**Computed gap between filled and empty levels and distance to the site's neighbours of arsenic-doped crystals**

We compute the gap between filled and empty levels and distance to the site's neighbours of 16 arsenic-doped crystals with HSE06, using the unnamed plane-wave code, and collect the results in the table.

| crystal | crystal structure | defect | gap between filled and empty levels (eV) | mean distance to neighbours (Å) |
|---|---|---|---|---|
| SnS2 | Fd-3m | As-doped, cell of 24 atoms | 0.0 | 2.490 |
| BaSrCa2Sb2O | I4mm | As-doped, cell of 35 atoms | 0.0 | 2.764 |
| AgInTe2 | I-42d | As-doped, cell of 32 atoms | 0.0 | 2.593 |
| Ga4CdSb4Se | R3m | As-doped, cell of 40 atoms | 0.0 | 2.535 |
| ZnCu2GeSe4 | I-42m | As-doped, cell of 32 atoms | 0.0 | 2.397 |
| GaSb | zinc blende | As-doped, cell of 32 atoms | 0.3 | 2.787 |
| ZnAg2GeSe4 | I-4 | As-doped, cell of 32 atoms | 0.7 | 2.508 |
| Cu2ZnSnS4 | I-4 | As-doped, cell of 32 atoms | 0.9 | 2.501 |
| GaP | zinc blende | As-doped, cell of 32 atoms | 0.9 | 2.513 |
| GaN | zinc blende | As-doped, cell of 32 atoms | 1.5 | 2.107 |
| Li2O | Pnma | As-doped, cell of 48 atoms | 1.6 | 2.397 |
| TiO2 | I4_1/amd | As-doped, cell of 30 atoms | 1.6 | 2.431 |
| BeO | P4_2/mnm | As-doped, cell of 32 atoms | 1.8 | 2.052 |
| SrRuP2O8 | C2/m | As-doped, cell of 36 atoms | 2.0 | 1.684 |
| MgSiN2 | Pna2_1 | As-doped, cell of 32 atoms | 4.1 | 2.197 |
| KPH2O4 | Fdd2 | As-doped, cell of 32 atoms | 6.7 | 1.691 |

Crystals with a larger gap between filled and empty levels mostly have a smaller distance to the site's neighbours. One exception involves As-doped GaP and As-doped ZnCu2GeSe4. The gap between filled and empty levels of As-doped GaP is larger (0.9 eV against 0.0 eV), but its distance to the site's neighbours is larger (2.513 Å against 2.397 Å). The tendency also fails for As-doped GaSb and As-doped SnS2. Here As-doped GaSb reaches 0.3 eV in gap between filled and empty levels against 0.0 eV for As-doped SnS2, so its gap between filled and empty levels is larger, yet its distance to the site's neighbours is larger, with 2.787 Å against 2.490 Å. For the 3 crystals that contain phosphorus, the mean gap between filled and empty levels is 3.2 eV, while the remaining crystals average 1.0 eV.